**Ionisation energy and band gap across single layers**

I ran HSE06@PBE calculations in GPAW 26.7.0 for 15 single layers, and the table collects the resulting ionisation energy and band gap. Before these calculations, the structures had been relaxed with a different method, PBEsol.

```
crystal      ionisation energy (eV)  band gap (eV)
SrBiO2F                        5.33          2.122
HfMoSnS6                       5.65          0.458
In2PBr                         5.75          0.546
Bi2Sb2TeSe5                    5.81          1.093
TeI                            5.83          1.510
HgSbSe3                        5.98          1.227
SiP                            6.15          2.585
Al3BN4                         6.22          4.152
Hf2SeS3                        6.41          1.648
ZnI2                           6.56          2.866
WMoO4                          6.85          1.940
ZrSnN2Cl2                      7.80          2.639
LiNbCl6                        8.44          3.866
RbNbCl6                        8.57          3.804
ZnPbCl6                        9.00          3.023
```

If you compare band gaps and ionisation energies, the crystals with the larger band gaps mostly also have the higher ionisation energies. SrBiO2F and HgSbSe3 are a case where the trend breaks. Although SrBiO2F has the larger band gap, at 2.122 eV versus 1.227 eV, its ionisation energy is lower, at 5.33 eV versus 5.98 eV. The 4 crystals that contain chlorine have a mean ionisation energy of 8.45 eV, while the rest average 6.05 eV.